The 13 crystals that contain cadmium below are listed with their density and mean nearest-neighbour distance, computed by PBEsol in VASP. The mean atomic mass is not a calculated result. It follows from the chemical formula.

```
crystal       structure  density (g/cm³)  mean nearest-neighbour distance (Å)  mean atomic mass (u)
CdCu2GeS4         I-42m              4.7                                 2.29                 55.05
In2CdSe4           Ama2              5.5                                 2.59                 93.99
Zn2Cd2Te2SeS         Pm              5.5                                 2.53                 90.23
MgCd3F8           Pm-3m              5.8                                 2.23                 42.79
MgCd2Se2S          P3m1              5.8                                 2.72                 73.19
Zn3Cd2O5           Imm2              6.2                                 2.01                 50.10
ZnCd3HgTe5           P1              6.3                                 2.74                124.12
ScVCd              I4mm              6.4                                 2.84                 69.44
Li2CdPd         Heusler              6.6                                 2.67                 58.18
LaCd2Ge2          P-3m1              7.0                                 2.78                101.80
CdSn2Pb3Se6        Cmmm              7.5                                 2.91                120.44
Cd3Bi2            Pn-3m              7.7                                 2.98                151.04
Zn3Ga2Cd3          Amm2              7.8                                 2.76                 84.10
```

Crystals with a higher density tend to have a larger mean nearest-neighbour distance. A deviation: Zn3Cd2O5 has density 6.2 g/cm³ and mean nearest-neighbour distance 2.01 Å, while In2CdSe4 has density 5.5 g/cm³ and mean nearest-neighbour distance 2.59 Å. Although the density of Zn3Cd2O5 is higher, its mean nearest-neighbour distance is smaller. Of the crystals listed, Zn3Ga2Cd3 has the highest density (7.8 g/cm³) and CdCu2GeS4 the lowest (4.7 g/cm³).